For 6 magnesium-doped crystals that contain oxygen, the gap between filled and empty levels and substitution energy were calculated with r2SCAN in GPAW, and the results are collected in the following table.

| crystal | crystal structure | defect | gap between filled and empty levels (eV) | substitution energy (eV) |
|---|---|---|---|---|
| ZnCd3O4 | P-43m | Mg-doped, cell of 32 atoms | 0.311 | -2.5 |
| Zn2Co3O8 | P6_3mc | Mg-doped, cell of 26 atoms | 0.464 | -2.4 |
| Cu2O | Pn-3m | Mg-doped, cell of 24 atoms | 0.000 | -1.3 |
| NaHO | P2_1/m | Mg-doped, cell of 24 atoms | 0.000 | -0.4 |
| NaNO3 | R-3c | Mg-doped, cell of 40 atoms | 0.000 | 0.1 |
| CaH2CClO3 | C2/m | Mg-doped, cell of 32 atoms | 3.828 | 2.1 |

When the entries are compared, no systematic connection is found between the substitution energy and the gap between filled and empty levels. All defects are taken to be neutral. Their energies are given for atoms exchanged with the pure elements.